Below are the maximum shift of a host atom, outward shift of the neighbours and defect formation energy for 7 point defects in crystals that contain magnesium. All values were calculated with MACE-MPA-0 using MACE.

| crystal | crystal structure | defect | max. shift of a host atom (Å) | mean outward shift of neighbours (Å) | defect formation energy (eV) |
|---|---|---|---|---|---|
| MgZn2O3 | I-4m2 | Mg-on-Zn antisite, −2.4% biaxial strain in the (001) plane, cell of 30 atoms | 0.0 | -0.02 | -2.4 |
| Mg10InAs | Amm2 | Mg vacancy (site 3 of 7), cell of 35 atoms | 0.3 | -0.05 | 0.4 |
| MgO | wurtzite | Mg vacancy, cell of 47 atoms | 0.5 | 0.26 | 1.2 |
| MgGeP2 | I-42d | P vacancy, cell of 31 atoms | 0.3 | -0.20 | 1.4 |
| MgZn4O5 | R-3m | Zn vacancy (site 1 of 2), cell of 39 atoms | 0.1 | 0.11 | 2.9 |
| Mg2Zn5O7 | R3m | O vacancy (site 3 of 7), cell of 41 atoms | 0.3 | -0.23 | 4.3 |
| Mg2TiGeO6 | R3 | Mg-on-Ti antisite, cell of 40 atoms | 0.1 | 0.09 | 5.4 |

Sorting by defect formation energy does not bring the outward shift of the neighbours into any recognisable order for this set. The Mg-on-Ti antisite in Mg2TiGeO6 has the highest defect formation energy in the table, 5.4 eV, and the Mg-on-Zn antisite in MgZn2O3 the lowest, -2.4 eV. The defects are neutral, and their energies are for atoms exchanged with the pure elements.